Calculated lattice parameter a, minimum direct gap and density of crystals of space group Fm-3m that contain iodine

Using PBE in VASP, we calculated the lattice parameter a, minimum direct gap and density of 9 crystals of space group Fm-3m that contain iodine, and the results are collected in the table below. Unlike the other columns, the mean atomic mass was not calculated but simply read off the chemical formula.

| crystal | a (Å) | mean atomic mass (u) | minimum direct gap (eV) | density (g/cm³) |
|---|---|---|---|---|
| Cs2TeI6 | 12.0862 | 128.3 | 1.720 | 4.34 |
| Rb2PtI6 | 11.5465 | 125.3 | 0.536 | 4.86 |
| Li2ScInI6 | 12.2929 | 93.5 | 1.690 | 3.34 |
| K3ScI6 | 12.4627 | 92.4 | 2.355 | 3.17 |
| Cs2ScCuI6 | 11.6872 | 113.6 | 1.747 | 4.73 |
| K2PtI6 | 11.4070 | 115.0 | 0.437 | 4.63 |
| Cs2PtI6 | 11.7727 | 135.8 | 0.684 | 4.98 |
| Li2LuInI6 | 12.5040 | 106.5 | 2.200 | 3.62 |
| Rb2HfI6 | 11.8265 | 123.4 | 2.158 | 4.46 |

For lattice parameter a, Li2LuInI6 sits at the upper end of the table with 12.5040 Å and K2PtI6 at the lower end with 11.4070 Å. A higher density tends to go with a smaller lattice parameter a in this table. One pair that breaks the pattern is Cs2PtI6 and K2PtI6. Although Cs2PtI6 has a higher density (4.98 g/cm³, compared with 4.63 g/cm³ for K2PtI6), its lattice parameter a is larger (11.7727 Å, compared with 11.4070 Å).